### Formation energy, mean nearest-neighbour distance, density and density of states near the Fermi level of crystals of two elements

The table lists the formation energy, mean nearest-neighbour distance, density and density of states near the Fermi level of 6 crystals of two elements, which we calculate with PBE+D3 in Quantum ESPRESSO.

```
crystal,structure,formation energy (eV/atom),mean nearest-neighbour distance (Å),density (g/cm³),DOS within 0.2 eV of the Fermi level (states/eV per atom)
HgTe,rock salt,-0.03,3.03,9.79,0.6
HgTe,NiAs type,0.04,3.06,9.60,0.5
AlIn,WC type,0.21,3.13,5.41,0.5
ZnAl,WC type,0.03,2.78,5.00,0.3
LiAl,WC type,-0.19,2.78,1.84,0.3
Sn5C3,P-43m,0.96,2.35,6.32,0.2
```

A higher density of states near the Fermi level largely goes together with a larger mean nearest-neighbour distance, though not for every pair of crystals. Compared with AlIn, HgTe (rock salt) has a higher density of states near the Fermi level (0.6 states/eV per atom against 0.5 states/eV per atom) but a smaller mean nearest-neighbour distance (3.03 Å against 3.13 Å), contrary to the trend. With 3.13 Å, AlIn tops the table in mean nearest-neighbour distance, and Sn5C3 comes last with 2.35 Å.